Computed band gap, density and effective hole mass for crystals that contain carbon

Below are 6 crystals that contain carbon with their band gap, density and effective hole mass, calculated with PBE+D3(BJ) using SIESTA 5.4.2. No calculation was needed for the mean atomic mass. It is fixed by each formula.

```
crystal	structure	band gap (eV)	density (g/cm³)	mean atomic mass (u)	hole mass (mₑ)
Ga2CS	P3m1	1.2	4.69	46	0.3
SiSnC2	P3m1	1.0	5.33	43	0.5
SiSnC2	P6_3mc	1.1	5.34	43	0.5
Si3SnC4	Pmm2	0.9	4.46	31	0.6
Si3PbC4	Pmm2	0.8	5.83	42	0.6
Na2Zn2SeC	P4mm	0.8	4.45	45	1.0
```

Where the band gap is larger, the effective hole mass is usually smaller.